For 16 crystals of space group Fm-3m, the mean nearest-neighbour distances were calculated with PBE, using VASP 6.6.1, and are listed below. The mean atomic mass is taken from the formula, not calculated.

```
crystal     mean nearest-neighbour distance (Å)  mean atomic mass (u)
LaF3                                      2.538                    49
Rb2PdCl6                                  2.625                    54
Li2LuInI6                                 3.287                   107
Cs2KGaF6                                  2.276                    49
KIn2MoF6                                  2.349                    48
Na6MnCl8                                  2.708                    32
Ce2ZrZnO6                                 2.192                    53
TaW3                                      2.781                   183
Cs2AgSbCl6                                2.912                    71
Ca2HfSnO6                                 2.209                    47
LiPt7                                     2.775                   172
CaLaRu2O6                                 2.139                    48
Ca2ZrPbO6                                 2.245                    47
K2NaCrF6                                  2.175                    27
AlNi3                                     2.456                    51
Mg2ScTaO6                                 2.145                    37
```

In most cases, a larger mean nearest-neighbour distance goes with a higher mean atomic mass. Na6MnCl8 and Ce2ZrZnO6 depart from this tendency. The mean nearest-neighbour distance of Na6MnCl8 is larger (2.708 Å against 2.192 Å), but its mean atomic mass is lower (32 u against 53 u).